Summary of minimum direct gap, density and maximum zone-centre phonon frequency without LO shift across crystals of three elements

You'll find 13 crystals of three elements listed below together with their minimum direct gap, density and maximum zone-centre phonon frequency without LO shift, each calculated with r2SCAN using the unnamed plane-wave code.

| crystal | structure | minimum direct gap (eV) | density (g/cm³) | max. phonon at Γ, no LO shift (cm⁻¹) |
|---|---|---|---|---|
| MgZrF6 | R-3 | 7.60 | 3.01 | 655 |
| Si2GeN4 | I-42d | 4.05 | 4.34 | 943 |
| Na3Ag2Cl5 | Immm | 2.75 | 3.54 | 221 |
| Ba5SeS4 | C2/m | 2.63 | 4.39 | 214 |
| Al3InN4 | Pmm2 | 2.52 | 4.53 | 755 |
| AgBSe2 | I-42d | 2.14 | 6.01 | 578 |
| BaCu2O2 | I4_1/amd | 1.58 | 5.98 | 612 |
| ZnSnO3 | C2/m | 1.55 | 6.32 | 690 |
| ZrSiC2 | R3m | 1.30 | 4.46 | 777 |
| AgSbS2 | R3m | 1.29 | 5.16 | 316 |
| VFeP | half-Heusler | 1.26 | 6.13 | 372 |
| Al3InSb4 | Amm2 | 1.18 | 4.60 | 326 |
| ZnSnAs2 | I-42d | 0.33 | 5.48 | 236 |

There is a general tendency for the minimum direct gap to be smaller where the density is higher. There are exceptions, such as AgBSe2 compared with Al3InSb4. The density is higher for AgBSe2, at 6.01 g/cm³ rather than 4.60 g/cm³, and yet the minimum direct gap is larger, at 2.14 eV rather than 1.18 eV. Likewise, ZnSnO3 has a density of 6.32 g/cm³ and ZnSnAs2 one of 5.48 g/cm³, so the density of ZnSnO3 is higher. Even so, the minimum direct gap of ZnSnO3 (1.55 eV) is larger than that of ZnSnAs2 (0.33 eV).